# Effective hole mass, effective electron mass and minimum direct gap of crystals of space group Cm

For 6 crystals of space group Cm I computed effective hole mass, effective electron mass and minimum direct gap at the rSCAN level in VASP 6.6.1. The table gives the values. For the structures, I used those obtained earlier by relaxation with PBEsol.

```
crystal      hole mass (mₑ)  electron mass (mₑ)  minimum direct gap (eV)
AlGa2P2N                0.5                0.16                     0.82
Al3Ga3InAs7             0.2                0.08                     1.31
Ga2AsP                  0.2                0.17                     1.38
NbVO5                   2.1                1.36                     2.17
LuGa3O6                 1.1                0.29                     2.92
AlGa3O6                 3.2                0.30                     3.41
```

Of all the crystals, AlGa3O6 has the largest minimum direct gap, at 3.41 eV, and AlGa2P2N has the smallest, at 0.82 eV. In most cases I see a larger minimum direct gap go along with a larger effective electron mass. This does not hold for AlGa2P2N and Al3Ga3InAs7. Although AlGa2P2N has the larger effective electron mass (0.16 mₑ against 0.08 mₑ), its minimum direct gap of 0.82 eV is smaller than that of Al3Ga3InAs7, 1.31 eV. I separated the 3 crystals that contain oxygen from the rest. Their mean minimum direct gap is 2.83 eV, that of the rest 1.17 eV.